**Calculation record: maximum atomic spin moment and work function of films with (100) faces**

For 16 films with (100) faces, the maximum atomic spin moment and work function were calculated with PBEsol, using VASP 6.6.1, and are listed below.

| crystal | crystal structure | film | max. spin moment of an atom (μB) | work function (eV) |
|---|---|---|---|---|
| Mn2Au5(100) | C2/m | 13.5 Å | 4.07 | 4.752 |
| VMnAs(100) | P4/nmm | 3.6 Å | 2.50 | 4.070 |
| RbZrFeAs2(100) | I-4m2 | 8.4 Å | 2.41 | 3.476 |
| MnP(100) | Pnma | 5.2 Å | 2.24 | 4.933 |
| Sr2CoCu2S2O2(100) | I4/mmm | 7.6 Å | 2.17 | 3.904 |
| Co3NiPd2(100) | – | 8 Å, Ni at the surface | 2.00 | 4.480 |
| CoCu2(100) | I4/mmm | 3.7 Å | 1.82 | 4.536 |
| CoNi2(100) | C2/m | 18.0 Å | 1.79 | 5.212 |
| FeCo2WP2(100) | Pmn2_1 | 7.2 Å | 1.67 | 4.868 |
| Co3IrRu2(100) | – | 9 Å, Ir at the surface | 1.48 | 5.186 |
| VWO4(100) | Cmmm | 6.6 Å | 1.18 | 4.600 |
| Ni5Pd2(100) | C2/m | 12.0 Å | 0.85 | 4.766 |
| Ni4Pd(100) | C2/m | 10.8 Å | 0.77 | 4.937 |
| CdCoAs(100) | P4/nmm | 8.0 Å | 0.00 | 4.436 |
| CaCoNiAs2(100) | I-4m2 | 4.0 Å | 0.00 | 4.653 |
| TiNbO4(100) | I-4m2 | 7.8 Å | 0.00 | 3.856 |

In this set, the maximum atomic spin moment does not follow the work function in any clear way. The work function of Sr2CoCu2S2O2(100), 3.904 eV, is close to that of TiNbO4(100), 3.856 eV. Their maximum atomic spin moments differ clearly: 2.17 μB against 0.00 μB.